**Point defects in crystals that contain cobalt: distance to the site's neighbours, substitution energy and change in volume per atom**

So far, 10 point defects in crystals that contain cobalt have been calculated with r2SCAN in the unnamed code, and their distance to the site's neighbours, substitution energy and change in volume per atom are listed in the table.

```
crystal	crystal structure	defect	mean distance to neighbours (Å)	substitution energy (eV)	change in volume (%)
TiCo3Rh3Mo	P4mm	Ru-doped, cell of 32 atoms	2.6167	-0.133	1.0
V7Co	Im-3m	Ti-doped, cell of 32 atoms	2.5945	0.551	0.8
HfCoNiSi2	C2/m	Ge-doped, cell of 30 atoms	2.3055	0.873	0.7
CoNiPt2Si4	Pm	Cu-doped, cell of 32 atoms	2.5564	1.343	0.7
Zr3Co2Ni2Si5	Pmm2	Fe-doped, cell of 24 atoms	2.5203	0.671	0.1
Al4CoCu2Ir	Cmm2	Fe-doped, cell of 32 atoms	2.7068	0.659	0.0
Co3Ni2Si10	C2/m	Fe-doped, cell of 30 atoms	2.2919	1.002	0.0
GaFeCo2	Heusler	Al-doped, cell of 32 atoms	2.4505	-0.564	-0.1
HfCo2Sn	Heusler	Fe-doped, cell of 32 atoms	2.6808	0.861	-0.2
TaCo3	Cu3Au type	W-doped, cell of 32 atoms	2.5158	0.744	-0.5
```

Across these crystals, distance to the site's neighbours does not follow change in volume per atom in any obvious way. At 1.0 %, the change in volume per atom of Ru-doped TiCo3Rh3Mo is the largest in the set, while W-doped TaCo3 comes lowest with -0.5 %. Defect energies are given for neutral defects, with atoms exchanged with the pure elements.